## Table of band gap, ionisation energy and electron affinity for films that contain tellurium

Below are LDA values of band gap, ionisation energy and electron affinity for 8 films that contain tellurium, all calculated with SIESTA 5.4.2. Crystal structures were taken from earlier PBE relaxations.

\begin{tabular}{lrrrrr}
\hline
crystal & crystal structure & film & band gap (eV) & ionisation energy (eV) & electron affinity (eV) \\
\hline
HgTe(10-10) & P3\_221 & 15.1 Å & 0.9 & 5.417 & 4.486 \\
Zn2Hg3Te3Se2(11-20) & R3m & 8.9 Å & 1.1 & 5.403 & 4.300 \\
Zn3Cd3TeSe3S2(10-10) & P31m & 12.6 Å & 1.5 & 5.812 & 4.279 \\
Cd2HgTe2Se(010) & Imm2 & 6.9 Å & 1.2 & 5.366 & 4.204 \\
ZnHg2Te2Se(100) & I-4m2 & 4.5 Å & 1.4 & 5.482 & 4.046 \\
Zn5TeSe4(100) & I-4m2 & 8.3 Å & 1.7 & 5.563 & 3.893 \\
ZnCd4Te5(100) & Imm2 & 4.6 Å & 2.2 & 5.573 & 3.408 \\
ZnTe(11-20) & wurtzite & 4.3 Å & 3.0 & 5.868 & 2.905 \\
\hline
\end{tabular}

The electron affinity is largest for HgTe(10-10), at 4.486 eV, and smallest for ZnTe(11-20), at 2.905 eV. Crystals with a larger band gap tend to have a smaller electron affinity. The trend does not hold for Zn3Cd3TeSe3S2(10-10) and Cd2HgTe2Se(010), among others: Zn3Cd3TeSe3S2(10-10) has the larger band gap of the two (1.5 eV against 1.2 eV) but a larger electron affinity (4.279 eV against 4.204 eV). A mean electron affinity of 4.259 eV holds for the 4 crystals that contain mercury, compared with 3.621 eV for the remaining ones.